The table lists mean nearest-neighbour distance, density of states near the Fermi level, density and formation energy for 7 crystals of three elements. We compute every value with r2SCAN+D3(BJ)-ATM+SOC, running the unnamed code.

```
crystal           mean nearest-neighbour distance (Å)  DOS within 0.2 eV of the Fermi level (states/eV per atom)  density (g/cm³)  formation energy (eV/atom)
Nb4CN2 (I-4m2)                                 2.1682                                                      0.449            8.103                      -0.994
YCdGe (P6_3/mmc)                               2.8142                                                      0.451            6.940                      -0.542
LiYGe (P6_3mc)                                 2.7012                                                      0.143            4.723                      -0.837
Hf4CN2 (I-4m2)                                 2.2345                                                      0.522           13.302                      -1.437
Zr4CN2 (I-4m2)                                 2.2612                                                      0.599            6.807                      -1.463
YMgGe (P6_3/mmc)                               2.8297                                                      0.454            4.842                      -0.619
Ti4CN2 (I-4m2)                                 2.0684                                                      0.654            5.033                      -1.506
```

If we compare any two crystals, the one with the higher formation energy most often has the lower density of states near the Fermi level. YCdGe breaks this: its formation energy is -0.542 eV/atom against -0.837 eV/atom for LiYGe, so it has the higher formation energy, yet its density of states near the Fermi level of 0.451 states/eV per atom is higher than the 0.143 states/eV per atom of LiYGe. We also see it for YMgGe compared with Nb4CN2: YMgGe has the higher formation energy, -0.619 eV/atom to -0.994 eV/atom, while its density of states near the Fermi level of 0.454 states/eV per atom is higher than the 0.449 states/eV per atom we get for Nb4CN2. We get a mean density of states near the Fermi level of 0.349 states/eV per atom for the 3 crystals that contain germanium and 0.556 states/eV per atom for all the others.